## Data on electron affinity, mean nearest-neighbour distance and minimum direct gap for films that contain cadmium

Values of electron affinity, mean nearest-neighbour distance and minimum direct gap are given for 11 films that contain cadmium. All were calculated with PBEsol in GPAW.

| crystal | crystal structure | film | electron affinity (eV) | mean nearest-neighbour distance (Å) | minimum direct gap (eV) |
|---|---|---|---|---|---|
| Zn2CdS3(110) | Cmc2_1 | 5.8 Å | 3.697 | 2.2980 | 2.362 |
| MgCd2S3(100) | Pmn2_1 | 8.2 Å | 4.046 | 2.4312 | 2.127 |
| MgCdSeS(11-20) | P3m1 | 8.3 Å | 3.993 | 2.4575 | 2.287 |
| CdS(10-10) | wurtzite | 14.3 Å | 4.601 | 2.4777 | 1.324 |
| MgCdSe2(11-20) | R-3m | 3.9 Å | 4.055 | 2.5320 | 1.238 |
| Cd2HgSe2S(100) | Imm2 | 6.4 Å | 4.384 | 2.5456 | 1.174 |
| CdSnAs2(110) | I-42d | 4.3 Å | 4.230 | 2.5567 | 1.143 |
| ZnCdTe2(110) | I-42d | 4.4 Å | 3.218 | 2.6055 | 2.176 |
| ZnCdHgTe3(11-20) | P3m1 | 4.5 Å | 3.426 | 2.6494 | 1.829 |
| ZnCd2Te3(100) | I-4m2 | 6.7 Å | 3.702 | 2.6862 | 1.523 |
| CdTe(10-10) | wurtzite | 11.9 Å | 4.010 | 2.7575 | 1.247 |

Crystals with a larger electron affinity tend to have a smaller minimum direct gap. Against the trend, MgCdSeS(11-20), although its electron affinity (3.993 eV) is larger than that of ZnCdHgTe3(11-20) (3.426 eV), has a minimum direct gap of 2.287 eV, which is larger than the 1.829 eV of ZnCdHgTe3(11-20).

Electron affinity: 3.697 eV (Zn2CdS3(110)) against 3.218 eV (ZnCdTe2(110)). Minimum direct gap: 2.362 eV (Zn2CdS3(110)) against 2.176 eV (ZnCdTe2(110)). Here too the electron affinity of Zn2CdS3(110) is larger and its minimum direct gap is larger, contrary to the tendency. For MgCd2S3(100) and MgCdSe2(11-20), the electron affinity is 4.046 eV and 4.055 eV respectively, nearly the same, whereas the minimum direct gap is 2.127 eV and 1.238 eV.